### Computed formation energy and band gap of selected crystals that contain lithium

For 7 crystals that contain lithium, the formation energy and band gap given below were obtained from PBEsol calculations performed in Quantum ESPRESSO. These calculations do not settle whether all the crystals considered can be made, and several exist only on paper.

\begin{tabular}{lrr}
\hline
crystal & formation energy (eV/atom) & band gap (eV) \\
\hline
Li2Cd2PN (R3m) & -0.18 & 0.0 \\
LiNbP3HO10 (C2) & -2.05 & 0.0 \\
KLiMoCl6 (F-43m) & -1.31 & 0.0 \\
Li2TaBiO6 (R3) & -1.99 & 1.6 \\
LiSrH3 (cubic perovskite) & -0.57 & 1.6 \\
SrCaLi4Nb4O14 (Amm2) & -2.77 & 2.0 \\
Li4NF (I4\_1/a) & -1.26 & 2.2 \\
\hline
\end{tabular}

The formation energy of Li2Cd2PN, -0.18 eV/atom, is the highest formation energy in the set. At the other end lies SrCaLi4Nb4O14, with -2.77 eV/atom. Within the present data, the formation energy gives no clear indication of the band gap. For the 3 crystals that contain oxygen, the formation energy averages -2.27 eV/atom. The other crystals average -0.83 eV/atom.